# Shear modulus, Poisson's ratio and net spin moment per atom for a set of crystals that contain cobalt

Below are 6 crystals that contain cobalt with their shear modulus, Poisson's ratio and net spin moment per atom, as calculated using VASP 6.6.1 with r2SCAN.

```
crystal	structure	shear modulus (GPa)	Poisson's ratio	net moment per atom (μB)
Ba2CoWO6	Fm-3m	43.4	0.3637	0.30
TiCo	CsCl type	87.7	0.2690	0.45
CoF2	rutile	36.4	0.3620	0.00
Co3Ni	Cu3Au type	90.8	0.3139	1.56
Co3Au	Cu3Au type	86.9	0.2944	1.45
CdCoO2	P4/mmm	61.3	0.3330	0.75
```

- As a general tendency, a larger net spin moment per atom goes with a higher shear modulus in this table.
- Compare Co3Au with TiCo. The net spin moment per atom of Co3Au is larger (1.45 μB against 0.45 μB), yet its shear modulus (86.9 GPa) is lower than that of TiCo (87.7 GPa).
- Net spin moment per atom ranges from 0.00 μB for CoF2 up to 1.56 μB for Co3Ni.